The table lists the volumes per atom of 12 crystals of space group R-3m that contain silicon, as calculated with MACE-MPA-0 in MACE. Values of the mean atomic mass derive from the formula rather than from the calculations.

```json
[
  {"crystal": "SiC", "mean atomic mass (u)": 20.0, "volume per atom (Å³)": 11.0},
  {"crystal": "Hf5SiN8", "mean atomic mass (u)": 73.8, "volume per atom (Å³)": 12.4},
  {"crystal": "Co3NiSi8", "mean atomic mass (u)": 38.3, "volume per atom (Å³)": 13.1},
  {"crystal": "CoNiSi4", "mean atomic mass (u)": 38.3, "volume per atom (Å³)": 13.1},
  {"crystal": "Co3Ni2Si10", "mean atomic mass (u)": 38.3, "volume per atom (Å³)": 13.1},
  {"crystal": "VNiSi4", "mean atomic mass (u)": 37.0, "volume per atom (Å³)": 14.1},
  {"crystal": "CoPdRu2Si8", "mean atomic mass (u)": 49.3, "volume per atom (Å³)": 14.9},
  {"crystal": "ZrNiSi4", "mean atomic mass (u)": 43.7, "volume per atom (Å³)": 15.8},
  {"crystal": "SiGeO4", "mean atomic mass (u)": 27.5, "volume per atom (Å³)": 19.2},
  {"crystal": "SiGe", "mean atomic mass (u)": 50.4, "volume per atom (Å³)": 21.7},
  {"crystal": "CaSi2", "mean atomic mass (u)": 32.1, "volume per atom (Å³)": 22.0},
  {"crystal": "SiGe2Sn", "mean atomic mass (u)": 73.0, "volume per atom (Å³)": 25.2}
]
```

For these crystals, the mean atomic mass shows no clear dependence on the volume per atom. A mean volume per atom of 22.0 Å³ is found for the 3 crystals that contain germanium, compared with 14.4 Å³ for the rest. The largest volume per atom in the table is found for SiGe2Sn (25.2 Å³), the smallest for SiC (11.0 Å³).